The table lists the band gaps of 8 crystals with the rutile structure, calculated with LDA in CP2K. All structures had been relaxed with PBEsol prior to the calculations reported here. Mean atomic masses in the table follow from the formulas and are not outputs of the calculations.

```
crystal  mean atomic mass (u)  band gap (eV)
SiO2                     20.0          5.244
VO2                      27.6          0.000
MnO2                     29.0          0.000
MnF2                     31.0          2.042
FeF2                     31.3          0.000
CuF2                     33.8          0.000
ZrO2                     41.1          3.428
SnO2                     50.2          0.719
```

Knowing the mean atomic mass of one of these crystals gives little indication of its band gap.